Calculated distance to the site's neighbours, change in volume per atom and maximum gap near the Fermi level of point defects in crystals that contain tungsten

For 12 point defects in crystals that contain tungsten I computed the distance to the site's neighbours, change in volume per atom and maximum gap near the Fermi level with PBE+D3(BJ) in GPAW. The table gives the results.

| crystal | crystal structure | defect | mean distance to neighbours (Å) | change in volume (%) | max. gap near the Fermi level (eV) |
|---|---|---|---|---|---|
| W2TeSe3 | P3m1 | Ta-doped, cell of 24 atoms | 2.572 | 0.485 | 0.59 |
| WMo3S8 | Pmm2 | Se-doped, cell of 24 atoms | 2.526 | 0.938 | 0.75 |
| WSe2 | P6_3/mmc | 25% Ta, +0.8% biaxial strain in the (0001) plane | 2.572 | -0.069 | 0.22 |
| W2Mo2Te3Se5 | P3m1 | Nb-doped, cell of 36 atoms | 2.652 | 0.273 | 0.21 |
| WMoO4 | P-6m2 | 25% Cl | 2.515 | 12.136 | 0.22 |
| WMoSe2S2 | P-6m2 | 12.5% As, +1.5% biaxial strain in the (0001) plane | 2.542 | -1.143 | 0.46 |
| W3MoSe4S4 | P3m1 | Bi-doped, cell of 36 atoms | 2.886 | 2.137 | 0.38 |
| WMoTe2Se2 | P3m1 | As-doped, cell of 24 atoms | 2.576 | -1.878 | 0.39 |
| WSeS | P-6m2 | Mo-doped, cell of 24 atoms | 2.421 | -0.083 | 0.75 |
| W2SeS3 | P3m1 | P-doped, cell of 24 atoms | 2.417 | -1.315 | 0.62 |
| WMoSe4 | Pmma | S-doped, cell of 24 atoms | 2.406 | -0.702 | 0.76 |
| WMoS4 | P-6m2 | 6.25% P | 2.412 | -0.993 | 0.56 |

The distance to the site's neighbours and the maximum gap near the Fermi level tend to run against each other: a larger distance to the site's neighbours mostly comes with a smaller maximum gap near the Fermi level. Compared with WMoO4 with 25% Cl, Ta-doped W2TeSe3 has a larger distance to the site's neighbours (2.572 Å against 2.515 Å) and still a maximum gap near the Fermi level that is larger (0.59 eV against 0.22 eV).

With a distance to the site's neighbours of 2.526 Å for Se-doped WMo3S8 and 2.542 Å for WMoSe2S2 with 12.5% As, the two are close, yet the maximum gap near the Fermi level differs clearly: 0.75 eV against 0.46 eV. The largest maximum gap near the Fermi level I found is that of S-doped WMoSe4 (0.76 eV). The smallest maximum gap near the Fermi level is that of Nb-doped W2Mo2Te3Se5 (0.21 eV).